**Table of mean nearest-neighbour distance, bulk modulus, density and Poisson's ratio for crystals that contain cadmium**

The mean nearest-neighbour distance, bulk modulus, density and Poisson's ratio given below were computed for 15 crystals that contain cadmium at the MACE-MPA-0 level, with MACE 0.3.16 used for all runs.

| crystal | structure | mean nearest-neighbour distance (Å) | bulk modulus (GPa) | density (g/cm³) | Poisson's ratio |
|---|---|---|---|---|---|
| Mg2CdSe2S | Cmc2_1 | 2.532 | 46.61 | 3.62 | 0.3440 |
| Mg2Cd2SeS3 | Amm2 | 2.520 | 49.86 | 3.63 | 0.3603 |
| Mn3CdSe4 | P3m1 | 2.596 | 42.10 | 4.47 | 0.3562 |
| Mg2Zn3CdTe2Se4 | Cm | 2.576 | 44.49 | 4.60 | 0.3225 |
| Cd2MoSiO7 | Cm | 1.819 | 86.85 | 4.84 | 0.3392 |
| ZnCdGe2O4 | Cm | 1.966 | 19.08 | 5.00 | 0.2848 |
| Zn4Cd2Te3S3 | Cm | 2.495 | 45.13 | 5.01 | 0.3158 |
| Zn2Cd2HgTe5 | Cm | 2.755 | 37.84 | 5.86 | 0.3237 |
| NaCd3 | Fm-3m | 3.117 | 27.58 | 6.41 | 0.3503 |
| MgCd3O4 | Pm-3m | 2.342 | 126.88 | 6.87 | 0.3215 |
| CdPdO2 | Pmna | 2.094 | 122.37 | 7.16 | 0.3852 |
| MnCd3O4 | Pm-3m | 2.361 | 132.28 | 7.20 | 0.3434 |
| PrCd3 | Fm-3m | 3.173 | 50.50 | 8.07 | 0.3097 |
| BaCdPt | P-6m2 | 3.018 | 45.80 | 8.35 | 0.3749 |
| MgHf2CdFe4Re4 | P1 | 2.647 | 169.00 | 12.99 | 0.3243 |

No clear relation between Poisson's ratio and bulk modulus is seen in this table. The 4 crystals that contain zinc have a mean Poisson's ratio of 0.3117. For the remaining crystals it is 0.3463. Similar Poisson's ratio does not mean similar bulk modulus here: Zn2Cd2HgTe5 and MgHf2CdFe4Re4 are at 0.3237 and 0.3243 in Poisson's ratio, but at 37.84 GPa and 169.00 GPa in bulk modulus. The lowest Poisson's ratio is obtained for ZnCdGe2O4 (0.2848) and the highest Poisson's ratio for CdPdO2 (0.3852).